# Crystals with the antifluorite structure: computed maximum zone-centre phonon frequency without LO shift and density of states near the Fermi level

We calculate the maximum zone-centre phonon frequency without LO shift and density of states near the Fermi level of 13 crystals with the antifluorite structure with PBEsol, using Quantum ESPRESSO, and collect the results in the table below.

| crystal | max. phonon at Γ, no LO shift (cm⁻¹) | DOS within 0.2 eV of the Fermi level (states/eV per atom) |
|---|---|---|
| Al2Cu | 287.89 | 0.28 |
| Sn2C | 122.45 | 0.28 |
| Zn2Pb | 121.58 | 0.29 |
| Ir2Sb | 229.35 | 0.33 |
| In2Pt | 139.40 | 0.38 |
| Al2Ir | 324.22 | 0.42 |
| Mg2Cd | 201.06 | 0.48 |
| Pt2Si | 336.66 | 0.58 |
| Pd2Si | 326.63 | 0.58 |
| Al2Co | 332.91 | 0.62 |
| Ni2Si | 404.93 | 0.69 |
| Ta2Ni | 207.90 | 1.21 |
| Ru2P | 368.96 | 1.22 |

In most cases a higher maximum zone-centre phonon frequency without LO shift comes with a higher density of states near the Fermi level. Al2Cu departs from this tendency. Its maximum zone-centre phonon frequency without LO shift is higher than that of In2Pt (287.89 cm⁻¹ against 139.40 cm⁻¹), but its density of states near the Fermi level is lower (0.28 states/eV per atom against 0.38 states/eV per atom). Pt2Si and Ta2Ni also depart from the tendency. Pt2Si has the higher maximum zone-centre phonon frequency without LO shift of the two, at 336.66 cm⁻¹ against 207.90 cm⁻¹, yet its density of states near the Fermi level of 0.58 states/eV per atom is lower than the 1.21 states/eV per atom of Ta2Ni.